# Mean nearest-neighbour distance, band gap and density of crystals of space group C2/c

For 18 crystals of space group C2/c, the mean nearest-neighbour distance, band gap and density were calculated with PBE. The calculations were done in Quantum ESPRESSO. The table shows the results.

```
crystal	mean nearest-neighbour distance (Å)	band gap (eV)	density (g/cm³)
HfSi2O6	1.6742	5.6	4.66
NaGaSi2O6	1.7405	4.2	3.73
Li2ZrO3	2.0820	3.9	4.08
ScTaO4	1.9546	3.8	7.09
Na4B2O5	1.7385	3.7	2.46
LiNbO3	1.9451	3.6	3.97
TiSi2O6	1.6583	3.4	3.06
K2SiO3	1.9898	2.8	2.28
Li2PbO2	1.9061	2.4	5.59
BaC2	1.8319	2.2	3.77
MgZnO2	2.1335	2.1	5.12
Ag2PbO2	2.1437	1.4	8.09
LiAuO2	2.0027	1.2	7.18
NaBiO2	2.2182	1.2	6.81
LiAuS2	2.3986	0.3	5.47
Ni3Pt	2.5184	0.0	12.60
Ta3WC4	2.2051	0.0	14.59
LiAuSe2	2.5410	0.0	6.93
```

The table spans values of the density from 2.28 g/cm³ to 14.59 g/cm³. The top value is found for Ta3WC4. The bottom value is found for K2SiO3. The density and the mean nearest-neighbour distance seem to rise together. There may be exceptions to this.

The trend does not hold for HfSi2O6 and K2SiO3. HfSi2O6 has a density of 4.66 g/cm³, while K2SiO3 has 2.28 g/cm³. However, HfSi2O6 has a mean nearest-neighbour distance of 1.6742 Å, which is smaller than the 1.9898 Å of K2SiO3. I split the table into two groups. The 13 crystals that contain oxygen have a mean density of 4.93 g/cm³. For the rest, the mean is 8.67 g/cm³. In the series LiAuO2 7.18 g/cm³, LiAuS2 5.47 g/cm³, LiAuSe2 6.93 g/cm³, one element is replaced by the next one down its group. The density rises at some steps and falls at others.

Densities from PBE are usually slightly too low. This is because its volumes are slightly larger than measured.